For each of 7 crystals of space group R32, we calculated the minimum direct gap, volume per atom and density with PBEsol, using SIESTA, and the results are collected in the table below.

```
crystal     minimum direct gap (eV)  volume per atom (Å³)  density (g/cm³)
SrAl2SnO6                      0.53                  10.5            5.647
ScInO3                         2.93                  12.3            5.606
SrZrAl2O6                      3.53                  10.3            5.325
ScGaO3                         3.72                  10.8            5.023
Ga3InB4O12                     2.64                   9.5            4.868
YGa3B4O12                      4.85                   9.7            4.573
ScAlO3                         4.47                  10.1            3.949
```

The volume per atom follows the density fairly well here. In most pairs of crystals, the one with the higher density also has the larger volume per atom. Look at Ga3InB4O12 and ScAlO3 to see that the rule is not strict: Ga3InB4O12 has a higher density (4.868 g/cm³ against 3.949 g/cm³), but a smaller volume per atom (9.5 Å³ against 10.1 Å³). Every density in this report comes from the mean atomic mass divided by the volume per atom. With the mass in u and the volume in Å³, the factor 1.6605 turns this into g/cm³. Of all the crystals in the table, ScInO3 has the largest volume per atom, at 12.3 Å³, and Ga3InB4O12 the smallest volume per atom, at 9.5 Å³. Not every crystal in this list is necessarily one that can be made. Calculations of this kind cannot settle that question, and some of the crystals exist only on paper.